For 15 crystals of three elements, SevenNet-0 calculations in SevenNet yield the elastic constant C44, formation energy and Young's modulus shown in the table.

| crystal | structure | C44 (GPa) | formation energy (eV/atom) | Young's modulus (GPa) |
|---|---|---|---|---|
| Sc3In2N5 | R-3m | 70.96 | -1.063 | 208.9 |
| BaSnO3 | cubic perovskite | 82.57 | -2.228 | 203.4 |
| Zr3Sn3N8 | R-3m | 62.51 | -0.598 | 179.3 |
| HfTiIr6 | Fm-3m | 68.33 | -0.748 | 172.1 |
| Mn2FeNi9 | P4/mmm | 76.33 | -0.061 | 161.2 |
| Ca6ZrO8 | Fm-3m | 62.54 | -3.074 | 147.3 |
| AlRu2Mo | P4/mmm | 32.31 | -0.428 | 107.9 |
| FeCo2Pb | Heusler | 37.14 | 0.315 | 65.8 |
| GePb3Se4 | P4/mmm | 11.91 | -0.452 | 58.8 |
| Pb2TeSe | R-3m | 32.44 | -0.505 | 53.1 |
| RbSrAu10 | P6/mmm | 14.79 | -0.320 | 48.3 |
| Zr3Hf4Al | P-6m2 | 15.22 | -0.114 | 36.9 |
| GaSbO4 | P3_121 | 17.36 | -1.435 | 33.6 |
| V4AlTe8 | F-43m | 16.77 | -0.373 | 33.0 |
| Ag2SiF6 | Fm-3m | 5.67 | -2.157 | 16.3 |

The formation energy ranges from -3.074 eV/atom for Ca6ZrO8 up to 0.315 eV/atom for FeCo2Pb. In this set the formation energy does not follow the Young's modulus in any clear way. For the 3 crystals that contain oxygen, the formation energy averages -2.246 eV/atom. The rest average -0.542 eV/atom.